**Films that contain tellurium and their calculated ionisation energy, band gap and electron affinity**

The table below lists the ionisation energy, band gap and electron affinity of 6 films that contain tellurium. All values were calculated with PBEsol+D3(BJ) in VASP. The geometries entering these calculations come from a prior relaxation with PBE.

| crystal | crystal structure | film | ionisation energy (eV) | band gap (eV) | electron affinity (eV) |
|---|---|---|---|---|---|
| Mg6Te2SeS3(10-10) | P31m | 6.4 Å | 5.890 | 2.599 | 3.3 |
| Ca2TeSe(11-20) | R-3m | 8.7 Å | 4.530 | 1.807 | 2.7 |
| ZnCdTe2(11-20) | R3m | 6.8 Å | 5.324 | 1.524 | 3.8 |
| CdTe(10-10) | wurtzite | 12.1 Å | 5.356 | 1.131 | 4.2 |
| MgHg2Te2Se(100) | I-4m2 | 6.9 Å | 5.242 | 0.810 | 4.4 |
| Hg5Te3Se2(11-20) | R3m | 9.2 Å | 5.164 | 0.628 | 4.5 |

Looking down the table, one sees that the electron affinity mostly runs opposite to the band gap: crystals with a larger band gap usually have a smaller electron affinity. Mg6Te2SeS3(10-10) is an exception to this trend: its band gap is larger than that of Ca2TeSe(11-20) (2.599 eV against 1.807 eV), yet its electron affinity is larger (3.3 eV against 2.7 eV). The electron affinity is largest for Hg5Te3Se2(11-20) (4.5 eV) and smallest for Ca2TeSe(11-20) (2.7 eV).